## The density of states near the Fermi level and maximum atomic spin moment of point defects in crystals that contain silicon

For 10 point defects in crystals that contain silicon I calculated the density of states near the Fermi level and maximum atomic spin moment with r2SCAN, using VASP, and the following table sets out the results. I should add that the structures themselves were relaxed earlier with PBEsol, not with the method used for these values.

| crystal | crystal structure | defect | DOS within 0.4 eV of the Fermi level (states/eV per atom) | max. spin moment of an atom (μB) |
|---|---|---|---|---|
| EuAl2Si2 | P-3m1 | 16.7% Bi | 1.1 | 6.492 |
| Fe5Si3 | P6_3/mcm | Mn-doped, cell of 32 atoms | 0.6 | 2.282 |
| Mn5Si3 | P6_3/mcm | Cu-doped, cell of 32 atoms | 0.6 | 3.041 |
| CoSi | CsCl type | 12.5% In | 0.6 | 0.534 |
| ZnRu2Si | P4/mmm | 25% Fe | 0.5 | 2.290 |
| HfTi2NiSi4 | Pm | 25% Mn | 0.5 | 3.044 |
| ThPt2Si2 | Immm | 25% Fe, −1.2% biaxial strain in the (100) plane | 0.5 | 1.994 |
| ZrCoNiSi2 | I-4m2 | Hf-doped, cell of 25 atoms | 0.4 | 0.883 |
| WSiC2 | P3m1 | 25% Fe | 0.3 | 2.511 |
| SiGe3Sn4 | P3m1 | Mn-doped, +3% biaxial strain in the (0001) plane, cell of 32 atoms | 0.2 | 3.891 |

If we sort the table by density of states near the Fermi level, Mn-doped SiGe3Sn4 comes at one end with 0.2 states/eV per atom and EuAl2Si2 with 16.7% Bi at the other with 1.1 states/eV per atom. If there is a connection between density of states near the Fermi level and maximum atomic spin moment in these crystals, the table does not show it clearly.